# Substitution energy and change in volume per atom for a set of point defects in crystals that contain gallium

This table lists the substitution energy and change in volume per atom of 6 point defects in crystals that contain gallium. All values were calculated with PBEsol in CP2K.

| crystal | crystal structure | defect | substitution energy (eV) | change in volume (%) |
|---|---|---|---|---|
| Al2Ga2BiAs3 | Pm | P-doped, cell of 32 atoms | -0.10 | -0.824 |
| AlGaIn2Sb4 | Pmm2 | Mg-doped, cell of 32 atoms | 0.00 | -0.839 |
| GaIn4SbP4 | R3m | Se-doped, cell of 30 atoms | 0.19 | 1.827 |
| GaInTe2 | I4/mcm | Cd-doped, cell of 32 atoms | 0.46 | -1.259 |
| Ga2BiSe4 | P4/nnc | Zn-doped, cell of 28 atoms | 1.06 | -1.450 |
| GaAl3N4 | P3m1 | Ge-doped, cell of 32 atoms | 2.66 | 1.261 |

The change in volume per atom ranges from -1.450 % for Zn-doped Ga2BiSe4 to 1.827 % for Se-doped GaIn4SbP4. The change in volume per atom and the substitution energy do not follow each other in any clear way here. Defect energies in this set are for neutral defects, with atoms exchanged with the pure elements.